Mean nearest-neighbour distance, surface energy, minimum direct gap and ionisation energy of films with (010) faces

Listed below are 13 films with (010) faces with their mean nearest-neighbour distance, surface energy, minimum direct gap and ionisation energy, as computed with PBEsol in Quantum ESPRESSO.

\begin{tabular}{lrrrrrr}
\hline
crystal & crystal structure & film & mean nearest-neighbour distance (Å) & surface energy (J/m²) & minimum direct gap (eV) & ionisation energy (eV) \\
\hline
ZrTiO4(010) & Pc & 5.0 Å & 1.902 & 0.83 & 3.29 & 7.700 \\
MgV2O6(010) & C2/m & 6.9 Å & 1.718 & 0.51 & 2.75 & 7.594 \\
Si2N2O(010) & Cmc2\_1 & 5.5 Å & 1.636 & 2.16 & 2.80 & 6.409 \\
K3Na2Cl5(010) & Immm & 9.1 Å & 2.925 & 0.12 & 4.96 & 6.317 \\
Li2AlGaO4(010) & C2/m & 5.7 Å & 1.866 & 1.78 & 3.08 & 6.181 \\
Al3Ga2P4N(010) & Cm & 3.7 Å & 2.104 & 0.73 & 2.29 & 5.895 \\
Zn2Cd2TeSe3(010) & Cm & 10.5 Å & 2.495 & 0.24 & 1.40 & 5.476 \\
AlBN2(010) & Cm & 8.1 Å & 1.566 & 1.51 & 2.15 & 4.808 \\
AlInCu2O4(010) & C2/m & 6.1 Å & 1.857 & 0.92 & 0.49 & 4.742 \\
ScAlInN3(010) & Imm2 & 6.7 Å & 2.133 & 1.03 & 1.53 & 4.427 \\
ZrS2(010) & P2\_1/c & 9.5 Å & 2.451 & 1.07 & 1.04 & 4.142 \\
Sc3AlInN5(010) & Cm & 8.9 Å & 2.127 & 1.13 & 1.53 & 4.127 \\
Sc3AlN4(010) & C2/m & 6.2 Å & 1.982 & 2.66 & 1.28 & 3.540 \\
\hline
\end{tabular}

Of the crystals listed, K3Na2Cl5(010) has the largest minimum direct gap (4.96 eV) and AlInCu2O4(010) the smallest (0.49 eV). Where the ionisation energy is higher, the minimum direct gap is mostly larger too. AlInCu2O4(010) and Sc3AlInN5(010) are one exception. AlInCu2O4(010) has the higher ionisation energy of the two, 4.742 eV compared with 4.127 eV, while its minimum direct gap, 0.49 eV, is smaller than that of Sc3AlInN5(010), 1.53 eV. For the 3 crystals that contain indium, the minimum direct gap averages 1.18 eV. The remaining crystals average 2.50 eV.